Maximum atomic spin moment and density of states near the Fermi level computed for a set of crystals that contain platinum

The values of maximum atomic spin moment and density of states near the Fermi level shown here for 9 crystals that contain platinum were obtained from calculations with AM05, run in SIESTA. All crystals were first relaxed with PBEsol, and the calculations were then performed on the relaxed structures. The mean atomic mass is not a result of the calculations, but follows directly from the chemical formula.

```
crystal,structure,max. spin moment of an atom (μB),DOS within 0.2 eV of the Fermi level (states/eV per atom),mean atomic mass (u)
MnCo3Pd2Pt2,Pmmm,2.76,1.537,104.34
Co5Ni2Pt3,P4/mmm,1.75,1.321,99.73
Co2PdPt,Pmmm,1.82,1.209,104.84
CoPt,Pmma,1.86,1.037,127.01
Co3NiPt,P3m1,1.80,0.936,86.11
Fe2Ni3Pt3,P4mm,3.00,0.885,109.13
MnFePt6,Fm-3m,3.78,0.883,160.16
Fe5Ni2Pt3,P4/mmm,2.78,0.744,98.19
VPdPt2Si2Ge2,Pm,0.44,0.629,93.62
```

As a rule, though not without exceptions, the mean atomic mass is higher for crystals whose maximum atomic spin moment is larger. The comparison of Fe5Ni2Pt3 with Co2PdPt runs against the tendency: the maximum atomic spin moment of Fe5Ni2Pt3 is larger (2.78 μB against 1.82 μB), whereas its mean atomic mass is lower (98.19 u against 104.84 u). The largest maximum atomic spin moment in the table belongs to MnFePt6 (3.78 μB), the smallest to VPdPt2Si2Ge2 (0.44 μB). Averaged over the 3 crystals that contain iron, the maximum atomic spin moment is 3.19 μB, while the remaining crystals average 1.74 μB.